## Films with (11-20) faces that contain carbon: minimum direct gap, surface energy and mean nearest-neighbour distance

Listed below are 13 films with (11-20) faces that contain carbon. For each, the minimum direct gap, surface energy and mean nearest-neighbour distance were obtained by calculation with PBEsol in the unnamed code.

```
crystal            crystal structure   film  minimum direct gap (eV)  surface energy (J/m²)  mean nearest-neighbour distance (Å)
TaSi3C4(11-20)                  P3m1  6.3 Å                    0.488                    2.3                                 1.85
WMoSi2C4(11-20)                 P3m1  4.6 Å                    0.282                    2.2                                 1.87
Si3GeSn2C4(11-20)                R3m  3.4 Å                    0.997                    1.1                                 1.93
Si6GeC(11-20)                    R3m  3.7 Å                    0.782                    1.0                                 2.11
GeSn5C4(11-20)                   R3m  3.7 Å                    0.751                    1.0                                 2.12
SiGe6C(11-20)                   P3m1  3.8 Å                    0.529                    0.7                                 2.19
Si3Ge4C(11-20)                   R3m  3.7 Å                    0.767                    0.6                                 2.17
AlInCO(11-20)                   P3m1  3.5 Å                    1.572                    0.6                                 1.89
Si2GeC(11-20)                    R3m  3.4 Å                    0.731                    0.5                                 1.99
Al2TeC(11-20)                    R3m  9.1 Å                    0.585                    0.5                                 2.10
Ge2Sn3C(11-20)                  P3m1  4.1 Å                    0.625                    0.5                                 2.35
CdCN2(11-20)                    R-3m  5.3 Å                    2.276                    0.5                                 1.47
GePb2C(11-20)                    R3m  4.0 Å                    0.505                    0.5                                 2.33
```

Within this table, the minimum direct gap and the surface energy show no clear relation. With respect to the minimum direct gap, the extremes are CdCN2(11-20) at 2.276 eV and WMoSi2C4(11-20) at 0.282 eV.